# Ionisation energy and band gap for films that contain gallium

The table below gives the ionisation energy and band gap of 20 films that contain gallium, which I calculated with r2SCAN+D3(BJ)-ATM in the unnamed code.

| crystal | crystal structure | film | ionisation energy (eV) | band gap (eV) |
|---|---|---|---|---|
| YSc4GaN6(110) | – | 9 Å, Ga at the surface | 4.4 | 0.8 |
| AlGaCu2O4(11-20) | P-3m1 | 4.4 Å | 4.6 | 1.1 |
| GaInSb2(100) | Pmn2_1 | 8.9 Å | 4.8 | 0.9 |
| Ga2BSbAs2(11-20) | P3m1 | 9.7 Å | 5.0 | 0.8 |
| GaCuO2(10-10) | P6_3/mmc | 5.2 Å | 5.0 | 1.0 |
| Al2GaInN4(100) | I-4 | 9.1 Å | 5.0 | 0.7 |
| AlGaIn4As6(010) | Cm | 18.9 Å | 5.1 | 0.9 |
| Ga2InAs3(100) | Imm2 | 10.2 Å | 5.1 | 1.1 |
| GaCuS2(100) | Pmn2_1 | 3.8 Å | 5.4 | 1.4 |
| AlGa2As3(100) | Imm2 | 6.0 Å | 5.4 | 0.5 |
| Ga2SbP(11-20) | R3m | 4.1 Å | 5.4 | 1.7 |
| Ga2SbAs(11-20) | P3m1 | 4.2 Å | 5.5 | 1.8 |
| GaIn4P5(11-20) | R3m | 4.1 Å | 5.7 | 2.1 |
| AlGa3As2P2(010) | Cm | 3.9 Å | 5.7 | 2.1 |
| AlGaInP3(11-20) | P3m1 | 4.0 Å | 5.9 | 2.3 |
| SrAlGaSe4(100) | P4/nbm | 3.8 Å | 6.0 | 2.9 |
| AlGa4InN6(010) | Cm | 14.7 Å | 6.2 | 2.1 |
| Ga2O3(010) | Pbcn | 5.0 Å | 6.8 | 1.8 |
| NbGaO4(001) | P2/c | 9.9 Å | 7.2 | 3.1 |
| GaInF6(11-20) | R-3 | 12.9 Å | 10.1 | 4.1 |

The ionisation energy ranges from 4.4 eV for YSc4GaN6(110) to 10.1 eV for GaInF6(11-20). As a rule, a larger band gap goes with a higher ionisation energy in this table, with some exceptions. AlGaCu2O4(11-20) and AlGa2As3(100) go against this: AlGaCu2O4(11-20) has the larger band gap of the two (1.1 eV against 0.5 eV), yet its ionisation energy is lower (4.6 eV against 5.4 eV).